# Densities of crystals of four elements

The table below lists the densities of 8 crystals of four elements, calculated with PBE in the unnamed code. I added the mean atomic mass for comparison. It comes from the formula, not from the calculations.

| crystal | structure | density (g/cm³) | mean atomic mass (u) |
|---|---|---|---|
| Pt5RuSi5Ge | Pm | 12.03 | 107.5 |
| Pd3PtSiGe3 | Pm | 9.69 | 95.0 |
| La3Ga2TlPb3 | P3 | 8.73 | 153.6 |
| La2ZrCoO6 | Fm-3m | 6.58 | 52.4 |
| Y2TiNiO6 | P2_1/c | 5.54 | 38.0 |
| Ti3Co2Ni2Si5 | Pmm2 | 5.07 | 43.3 |
| K4Cd2CS2 | P4/mmm | 3.04 | 50.8 |
| Na6ZnAlSn | C2/m | 2.25 | 38.8 |

Of all the crystals here, Pt5RuSi5Ge has the highest density (12.03 g/cm³), while Na6ZnAlSn has the lowest (2.25 g/cm³). On the whole, the mean atomic mass tends to be higher where the density is higher. Compare Y2TiNiO6 and K4Cd2CS2: the density is higher for Y2TiNiO6 (5.54 g/cm³, against 3.04 g/cm³), but the mean atomic mass is lower (38.0 u, against 50.8 u). The larger volume per atom of K4Cd2CS2 accounts for its lower density. It is 27.8 Å³, against 11.4 Å³ for Y2TiNiO6, which more than makes up for the heavier atoms of K4Cd2CS2. If you separate the 3 crystals that contain silicon from the others, the mean density comes to 8.93 g/cm³ for them and 5.23 g/cm³ for the rest.